Here are 13 crystals of three elements with their net spin moment per atom, density of states near the Fermi level and degree of spin polarisation near the Fermi level. None of these numbers were measured. They come from optB88-vdW calculations run in VASP. The crystal structures were relaxed beforehand with a different method, PBE. The mean atomic mass is bookkeeping. It follows from the formula of each crystal.

```
crystal               net moment per atom (μB)  DOS within 0.2 eV of the Fermi level (states/eV per atom)  mean atomic mass (u)  degree of spin polarisation (%)
VNiSi (half-Heusler)                      0.31                                                       1.35                 45.91                             82.3
TaVGe2 (R-3m)                             0.19                                                       1.07                 94.29                             31.9
VSnH3 (Cmcm)                              0.30                                                       0.38                 34.54                             40.6
V3Fe3Sn2 (P-6m2)                          0.65                                                       0.84                 69.72                             19.4
ZrRu2N3 (I4/mmm)                          0.21                                                       0.59                 55.90                             10.0
ZrVH3 (Cmcm)                              0.11                                                       0.54                 29.04                             22.6
Co3AgW2 (R-3m)                            0.49                                                       1.60                108.72                             37.5
TaVSe4 (Cmmm)                             0.29                                                       0.71                 91.30                             71.7
Co3Ni4Cu (P2/m)                           0.89                                                       1.28                 59.39                             73.6
Co2Pt4Ge3 (Amm2)                          0.15                                                       0.70                124.01                             39.4
Na2CuO2 (Immm)                            0.19                                                       0.17                 28.30                              4.2
MnAl4Cu (I422)                            0.18                                                       0.40                 37.74                             42.3
Nb2Co3Ag (R-3m)                           0.69                                                       1.75                 78.41                             20.5
```

At the top for net spin moment per atom stands Co3Ni4Cu, with 0.89 μB. At the bottom stands ZrVH3, with 0.11 μB. There is a clear trend. A higher density of states near the Fermi level tends to come with a larger net spin moment per atom. A few crystals may break it. Co2Pt4Ge3 and VSnH3 go against the trend. The density of states near the Fermi level is 0.70 states/eV per atom for Co2Pt4Ge3 and 0.38 states/eV per atom for VSnH3. But the net spin moment per atom is 0.15 μB for Co2Pt4Ge3 and 0.30 μB for VSnH3, so it is smaller for Co2Pt4Ge3. Split the table in two. The 4 crystals that contain cobalt average 0.55 μB in net spin moment per atom, the rest 0.27 μB.